# Point defects in crystals that contain titanium: calculated maximum shift of a host atom, defect formation energy, density of states near the Fermi level and outward shift of the neighbours

Covered here: 15 point defects in crystals that contain titanium, each with its maximum shift of a host atom, defect formation energy, density of states near the Fermi level and outward shift of the neighbours as calculated by PBE+D3(BJ) in VASP.

| crystal | crystal structure | defect | max. shift of a host atom (Å) | defect formation energy (eV) | DOS within 0.4 eV of the Fermi level (states/eV per atom) | mean outward shift of neighbours (Å) |
|---|---|---|---|---|---|---|
| TiTaTe4 | P-3m1 | Te vacancy (next to 3 Ti), cell of 23 atoms | 0.081 | 2.940 | 0.7 | 0.080 |
| TiWTe2S2 | P-6m2 | S-on-W antisite, cell of 24 atoms | 0.287 | 1.511 | 0.5 | 0.153 |
| TiMoTeS3 | P3m1 | Te-on-Mo antisite, cell of 24 atoms | 0.292 | 4.230 | 0.5 | 0.291 |
| TiVS4 | P-3m1 | V vacancy, −2.4% biaxial strain in the (0001) plane, cell of 23 atoms | 0.073 | 4.972 | 0.4 | −0.045 |
| TiPtMo2S8 | P3m1 | S-on-Mo antisite (site 1 of 2), cell of 36 atoms | 0.286 | 5.830 | 0.4 | 0.087 |
| TiPtTe2Se2 | Pm | Se vacancy (next to 1 Pt and 2 Ti), cell of 23 atoms | 0.220 | 2.483 | 0.4 | 0.121 |
| HfTiTe2Se2 | P3m1 | Te-on-Se antisite (next to 3 Ti), cell of 24 atoms | 0.082 | 0.687 | 0.4 | 0.081 |
| TiMoS4 | P-6m2 | Mo-on-Ti antisite, cell of 24 atoms | 0.020 | 1.379 | 0.3 | −0.011 |
| TiPt2Se4S2 | P3m1 | Se-on-Pt antisite (next to 3 S and 3 Se), cell of 36 atoms | 0.153 | 1.752 | 0.3 | 0.124 |
| TiMo3Te4S4 | P3m1 | Te vacancy (site 1 of 4), cell of 35 atoms | 1.373 | 0.914 | 0.3 | 0.286 |
| TiSeS | P-3m1 | Se-on-S antisite, cell of 24 atoms | 0.039 | 0.436 | 0.3 | 0.037 |
| TiMoSe2S2 | P3m1 | Se-on-S antisite (next to 3 Ti), cell of 24 atoms | 0.049 | 0.549 | 0.3 | 0.042 |
| HfTiSe4 | P-3m1 | Ti-on-Hf antisite, cell of 24 atoms | 0.070 | 0.648 | 0.3 | −0.070 |
| ZrTiSe4 | P2/m | Zr-on-Ti antisite, cell of 24 atoms | 0.099 | −0.674 | 0.2 | 0.095 |
| TiSnSeS3 | Pm | Sn-on-Se antisite, cell of 24 atoms | 0.501 | −0.062 | 0.2 | 0.111 |

The Te vacancy in TiMo3Te4S4 has the largest maximum shift of a host atom in the table, at 1.373 Å, and the Mo-on-Ti antisite in TiMoS4 the smallest, at 0.020 Å. Sorting by outward shift of the neighbours shows a tendency: the larger the outward shift of the neighbours, the larger the maximum shift of a host atom, with some departures.

The S-on-W antisite in TiWTe2S2 and the Sn-on-Se antisite in TiSnSeS3 run against this tendency: the S-on-W antisite in TiWTe2S2 has the larger outward shift of the neighbours of the two (0.153 Å against 0.111 Å), yet its maximum shift of a host atom is smaller (0.287 Å against 0.501 Å). The Te-on-Mo antisite in TiMoTeS3 and the Te vacancy in TiMo3Te4S4 have nearly the same outward shift of the neighbours (0.291 Å and 0.286 Å) but clearly different maximum shift of a host atom: 0.292 Å against 1.373 Å.

Defect energies here are for neutral defects, with atoms exchanged with the pure elements.